## Table: degree of spin polarisation near the Fermi level, mean nearest-neighbour distance, maximum atomic spin moment and density of states near the Fermi level of crystals of two elements

For 6 crystals of two elements, the degree of spin polarisation near the Fermi level, mean nearest-neighbour distance, maximum atomic spin moment and density of states near the Fermi level were calculated with r2SCAN using the unnamed code. The results are tabulated below.

```
crystal             degree of spin polarisation (%)  mean nearest-neighbour distance (Å)  max. spin moment of an atom (μB)  DOS within 0.2 eV of the Fermi level (states/eV per atom)
CoPt (P4/mmm)                                 60.72                                2.657                               2.2                                                        0.8
VRh (CsCl type)                               78.04                                2.625                               1.6                                                        1.1
CoCu3 (Cu3Au type)                            40.97                                2.538                               1.8                                                        0.4
LiNi8 (I4/mmm)                                75.54                                2.435                               0.7                                                        1.1
FeO (rock salt)                               99.81                                2.132                               3.5                                                        0.6
MnO (wurtzite)                               100.00                                2.061                               4.3                                                        0.0
```

In most cases, a crystal with a higher density of states near the Fermi level showed a smaller maximum atomic spin moment. Against this tendency, the maximum atomic spin moment of CoPt (2.2 μB) was larger than that of CoCu3 (1.8 μB), even though CoPt had the higher density of states near the Fermi level (0.8 states/eV per atom against 0.4 states/eV per atom).